This table gives calculated values of the lattice parameter a, density of states near the Fermi level and density for 6 crystals of space group I-42m that contain selenium. The calculations used PBEsol as implemented in Quantum ESPRESSO 7.5. The column for mean atomic mass is derived from the formula rather than from the calculations.

| crystal | a (Å) | DOS within 0.2 eV of the Fermi level (states/eV per atom) | density (g/cm³) | mean atomic mass (u) |
|---|---|---|---|---|
| TiCoCu2Se4 | 5.5130 | 0.535 | 5.517 | 68.72 |
| Cu3AsSe4 | 5.5317 | 0.333 | 5.756 | 72.68 |
| CoCu2SnSe4 | 5.6264 | 0.543 | 5.916 | 77.58 |
| Cu3SbSe4 | 5.6236 | 0.330 | 5.904 | 78.54 |
| HfCoCu2Se4 | 5.5834 | 0.394 | 6.537 | 85.05 |
| CoCu2PbSe4 | 5.7418 | 0.652 | 6.574 | 88.64 |

- Crystals with a higher density tend to have a larger lattice parameter a as well.
- The trend does not hold everywhere. Compared with CoCu2SnSe4, HfCoCu2Se4 has a higher density (6.537 g/cm³ against 5.916 g/cm³), but its lattice parameter a is smaller (5.5834 Å against 5.6264 Å).
- Among these crystals, the lattice parameter a is largest for CoCu2PbSe4 and smallest for TiCoCu2Se4, at 5.7418 Å and 5.5130 Å respectively.